Computed lattice parameter c, mean nearest-neighbour distance and density of crystals of space group C222 that contain arsenic

For 10 crystals of space group C222 that contain arsenic, we calculated the lattice parameter c, mean nearest-neighbour distance and density with PBEsol in GPAW, and the results are collected below.

```
crystal      c (Å)  mean nearest-neighbour distance (Å)  density (g/cm³)
Ga3AsP2      5.553                                2.392             4.48
Rb2Zn3GeAs4  5.748                                2.728             5.10
Al4GaInAs6   5.755                                2.475             4.33
Cs2Zn3GeAs4  5.794                                2.749             5.49
Al2InAs3     5.809                                2.491             4.45
In3As2P      6.014                                2.581             5.36
V3Si4As2     6.451                                2.480             5.82
Cr3Si4As2    6.526                                2.484             6.09
Nb3Si4As2    6.683                                2.567             6.69
Ta3Si4As2    6.692                                2.568             9.95
```

On the whole, crystals with a higher density also have a larger lattice parameter c, though the trend is not strict. One exception is Ga3AsP2 against Al4GaInAs6: Ga3AsP2 has the higher density (4.48 g/cm³ against 4.33 g/cm³), yet its lattice parameter c is smaller, at 5.553 Å compared with 5.755 Å. The lattice parameter c is largest for Ta3Si4As2 and smallest for Ga3AsP2, at 6.692 Å and 5.553 Å respectively.